We calculated the net spin moment per atom and formation energy of 10 crystals that contain vanadium with PBE+D3(BJ). The calculations were run in GPAW. The results are in the table.

```
crystal	structure	net moment per atom (μB)	formation energy (eV/atom)
TiVS4	P-3m1	0.11	-1.1888
NbVMo2S8	P-6m2	0.07	-1.0430
V2WMoS8	P-6m2	0.13	-0.9935
VSbI4Cl4	Pmmm	0.09	-0.8088
VMo2SnS8	P-6m2	0.07	-0.7401
V4Te2Se3S3	Pm	0.26	-0.6996
VMoSe4	P2_1/m	0.10	-0.6162
V2TeSe3	Pmn2_1	0.28	-0.5868
VInP2Cl2	Pm	0.33	-0.5175
VBiBr2N2	Amm2	0.00	0.5322
```

The net spin moment per atom does not tell us much about the formation energy in this table. There is no clear pattern.